Crystals of space group Pmm2 that contain platinum compared by lattice parameter b, lattice parameter a and degree of spin polarisation near the Fermi level

This entry covers 8 crystals of space group Pmm2 that contain platinum. Their lattice parameter b, lattice parameter a and degree of spin polarisation near the Fermi level were calculated with PBEsol, using GPAW.

| crystal | b (Å) | a (Å) | degree of spin polarisation (%) |
|---|---|---|---|
| FeCo2Pt | 4.1543 | 2.629 | 58.0 |
| MnNi2Pt | 4.1745 | 2.696 | 6.1 |
| Mn2FeNi4Pt | 3.5814 | 3.577 | 23.1 |
| CoNi2Pt | 4.1234 | 2.612 | 71.4 |
| MnFePdPt | 3.6626 | 2.750 | 39.5 |
| Mn2FeCu4Pt | 3.6845 | 3.654 | 25.2 |
| Mn2FePd4Pt | 3.9095 | 3.902 | 25.0 |
| Ni2PdPt | 4.2918 | 2.682 | 68.9 |

Crystals with a higher degree of spin polarisation near the Fermi level mostly have a smaller lattice parameter a. The tendency has exceptions. Compare Mn2FeCu4Pt with MnNi2Pt. The degree of spin polarisation near the Fermi level of Mn2FeCu4Pt is higher, at 25.2 % versus 6.1 %. Its lattice parameter a, at 3.654 Å versus 2.696 Å, is larger all the same. Averaged over the 5 crystals that contain manganese, the degree of spin polarisation near the Fermi level is 23.8 %. Averaged over all others, it is 66.1 %. The degree of spin polarisation near the Fermi level is highest for CoNi2Pt, with 71.4 %. It is lowest for MnNi2Pt, with 6.1 %.